# Calculated formation energy and density for crystals of space group I4/mmm that contain selenium

Here 16 crystals of space group I4/mmm that contain selenium appear with their formation energy and density, each computed with PBE using VASP 6.6.1.

```json
[
  {"crystal": "BaAu2Se2", "formation energy (eV/atom)": -0.67, "density (g/cm³)": 9.2},
  {"crystal": "SnPb4Se5", "formation energy (eV/atom)": -0.54, "density (g/cm³)": 7.5},
  {"crystal": "ZnPb3Se2S2", "formation energy (eV/atom)": -0.45, "density (g/cm³)": 7.2},
  {"crystal": "BaAg2Se2", "formation energy (eV/atom)": -0.88, "density (g/cm³)": 6.7},
  {"crystal": "Zr3Hf2Se10", "formation energy (eV/atom)": -0.99, "density (g/cm³)": 6.6},
  {"crystal": "Zn4PbSe5", "formation energy (eV/atom)": -0.35, "density (g/cm³)": 6.6},
  {"crystal": "Zr2HfSe6", "formation energy (eV/atom)": -1.00, "density (g/cm³)": 6.5},
  {"crystal": "BaCu2Se2", "formation energy (eV/atom)": -0.87, "density (g/cm³)": 6.4},
  {"crystal": "Cd3SeS2", "formation energy (eV/atom)": -0.48, "density (g/cm³)": 6.1},
  {"crystal": "CsNi2Se2", "formation energy (eV/atom)": -0.52, "density (g/cm³)": 5.8},
  {"crystal": "Ge4SnSe5", "formation energy (eV/atom)": -0.24, "density (g/cm³)": 5.6},
  {"crystal": "ZnSn3Se2S2", "formation energy (eV/atom)": -0.36, "density (g/cm³)": 5.5},
  {"crystal": "Ge3SeS2", "formation energy (eV/atom)": -0.19, "density (g/cm³)": 4.8},
  {"crystal": "Mg4Te2SeS", "formation energy (eV/atom)": -1.02, "density (g/cm³)": 4.1},
  {"crystal": "NaAgSe", "formation energy (eV/atom)": -0.59, "density (g/cm³)": 3.6},
  {"crystal": "RbAgSe", "formation energy (eV/atom)": -0.69, "density (g/cm³)": 3.6}
]
```

Knowing the formation energy tells us little about the density here. With PBE, volumes usually turn out slightly larger than measured, so the densities fall slightly short.